For 12 crystals of two elements, the table gives the volume per atom, maximum zone-centre phonon frequency without LO shift and minimum optical phonon frequency as calculated in CP2K 2026.2 at the rev-vdW-DF2 level. The column for mean atomic mass comes from the formula, not from the calculations.

| crystal | mean atomic mass (u) | volume per atom (Å³) | max. phonon at Γ, no LO shift (cm⁻¹) | min. optical phonon at Γ (cm⁻¹) |
|---|---|---|---|---|
| Ta2C (CdI2 type) | 124.6 | 13.74 | 651.99 | 126.23 |
| Cu3P (ReO3 type) | 55.4 | 21.34 | 423.08 | -60.46 |
| SiGe3 (C2/m) | 61.5 | 23.00 | 438.88 | 79.49 |
| SiGe3 (P-4m2) | 61.5 | 23.00 | 382.22 | 82.21 |
| Cu3As (ReO3 type) | 66.4 | 24.60 | 316.31 | -115.92 |
| YPb3 (Cu3Au type) | 177.6 | 30.11 | 113.17 | 62.16 |
| CoSi2 (fluorite) | 38.4 | 12.78 | 330.71 | 328.00 |
| NiSb2 (Pnnm) | 100.7 | 22.14 | 230.51 | 78.06 |
| YPt3 (Cu3Au type) | 168.5 | 17.28 | 200.16 | 119.71 |
| NbAs (I4_1md) | 83.9 | 17.90 | 261.59 | 144.37 |
| YSn3 (Cu3Au type) | 111.3 | 26.94 | 140.02 | 70.84 |
| HfRh3 (Cu3Au type) | 121.8 | 15.17 | 205.46 | 130.95 |

Compared pair by pair, the crystal whose minimum optical phonon frequency is higher usually has the smaller volume per atom. SiGe3 (C2/m) and Cu3P run counter to this tendency. The minimum optical phonon frequency of SiGe3 (C2/m) (79.49 cm⁻¹) exceeds that of Cu3P (-60.46 cm⁻¹), whereas the volume per atom of SiGe3 (C2/m) (23.00 Å³) is larger than that of Cu3P (21.34 Å³). The same happens with YPb3 and Cu3As: YPb3 has the higher minimum optical phonon frequency, 62.16 cm⁻¹ versus -115.92 cm⁻¹, while its volume per atom, 30.11 Å³, is larger than that of Cu3As, 24.60 Å³. Of all entries, YPb3 has the largest volume per atom (30.11 Å³) and CoSi2 the smallest volume per atom (12.78 Å³).

Read a negative phonon frequency in this table as an imaginary one. An imaginary frequency means that this form of the structure is not stable.